The table lists the maximum atomic spin moment, density of states near the Fermi level and formation energy of 6 crystals of space group C2, calculated with PBE+D3(BJ) in GPAW 26.7.0. The column of mean atomic mass is derived from the formula of each crystal rather than calculated.

| crystal | max. spin moment of an atom (μB) | mean atomic mass (u) | DOS within 0.2 eV of the Fermi level (states/eV per atom) | formation energy (eV/atom) |
|---|---|---|---|---|
| NiRuCl6 | 1.206 | 46.6 | 0.537 | -0.68 |
| NiRhCl6 | 0.908 | 46.8 | 0.613 | -0.68 |
| NiIrCl6 | 1.157 | 58.0 | 0.640 | -0.64 |
| NiOsCl6 | 1.315 | 57.7 | 0.512 | -0.61 |
| NiPSeS2 | 1.139 | 46.6 | 0.431 | -0.26 |
| VAgP2Se6 | 1.832 | 69.5 | 0.474 | -0.23 |

Of all crystals in the table, NiIrCl6 has the highest density of states near the Fermi level, at 0.640 states/eV per atom. NiPSeS2 has the lowest, at 0.431 states/eV per atom. Crystals with a higher formation energy mostly have a lower density of states near the Fermi level. The trend is broken by NiIrCl6 and NiRuCl6. With -0.64 eV/atom, NiIrCl6 has a higher formation energy than NiRuCl6 with -0.68 eV/atom, but the density of states near the Fermi level of NiIrCl6 (0.640 states/eV per atom) is higher than that of NiRuCl6 (0.537 states/eV per atom).